The table lists volume per atom, density and formation energy for 10 crystals of space group I4/mmm that contain gold, calculated with PET-MAD-S 1.6 in UPET. The mean atomic mass is not a calculated result but follows from the formula.

```
crystal,volume per atom (Å³),density (g/cm³),mean atomic mass (u),formation energy (eV/atom)
LiAu2Sb2,25.20,8.5,128.9,-0.05
Li3AuBr4,22.13,5.0,67.2,-1.35
Cs2AuF4,21.87,5.8,77.0,-2.15
CaAu3,19.72,13.3,157.7,-0.57
Li3AuCl4,18.94,3.9,44.9,-1.53
CuAuSn,18.18,11.5,126.4,-0.04
HfAuGe,18.04,13.8,149.4,-0.46
Nb3Au2,17.79,12.6,134.5,-0.18
Au3Pt,17.15,19.0,196.5,0.03
Au2Pd,16.82,16.5,166.8,-0.07
```

Au3Pt has the highest density in the table (19.0 g/cm³), and Li3AuCl4 has the lowest density (3.9 g/cm³). In this table, a higher mean atomic mass usually comes with a higher density. An exception: LiAu2Sb2 has a higher mean atomic mass than CuAuSn (128.9 u against 126.4 u), yet its density is lower (8.5 g/cm³ against 11.5 g/cm³). LiAu2Sb2 has the heavier atoms but is still the less dense of the two, because its atoms take up more room: 25.20 Å³ per atom against 18.18 Å³ for CuAuSn. The 3 crystals that contain lithium have a mean density of 5.8 g/cm³, the others one of 13.2 g/cm³.